Table of change in volume per atom and maximum atomic spin moment for zinc-doped crystals that contain oxygen

Using VASP with PBE, we calculated the change in volume per atom and maximum atomic spin moment for 13 zinc-doped crystals that contain oxygen. The table shows what came out.

| crystal | crystal structure | defect | change in volume (%) | max. spin moment of an atom (μB) |
|---|---|---|---|---|
| Li2Al3AgO6 | C2/m | Zn-doped, cell of 36 atoms | 2.889 | 0.25 |
| Al2O3 | R-3c | Zn-doped, cell of 40 atoms | 1.426 | 0.11 |
| La2AlGaO6 | R-3 | Zn-doped, cell of 40 atoms | 0.738 | 0.08 |
| In2O3 | Ia-3 | Zn-doped, cell of 40 atoms | -0.968 | 0.08 |
| ScAlIn2O6 | R3 | Zn-doped, cell of 40 atoms | 1.662 | 0.10 |
| Ga4GeO8 | C2/m | Zn-doped, cell of 26 atoms | 1.299 | 0.16 |
| DyBi2ClO4 | P4/mmm | Zn-doped, cell of 32 atoms | -1.809 | 4.95 |
| MgAl2O4 | Imma | Zn-doped, cell of 28 atoms | 1.983 | 0.13 |
| Ga2CdO4 | spinel | Zn-doped, cell of 28 atoms | 0.591 | 0.12 |
| CrAgO2 | R-3m | Zn-doped, cell of 28 atoms | -0.565 | 2.80 |
| YAlO3 | R-3c | Zn-doped, cell of 40 atoms | 2.134 | 0.11 |
| InOF | Fddd | Zn-doped, cell of 24 atoms | -2.091 | 0.14 |
| AlGaAg2O4 | P-3m1 | Zn-doped, cell of 32 atoms | 1.505 | 0.07 |

Sorting by maximum atomic spin moment leaves the change in volume per atom without a clear pattern. If we split the table, the 7 crystals that contain aluminium come to a mean change in volume per atom of 1.762 %, compared with -0.591 % for the others. The change in volume per atom spans from -2.091 % for Zn-doped InOF to 2.889 % for Zn-doped Li2Al3AgO6.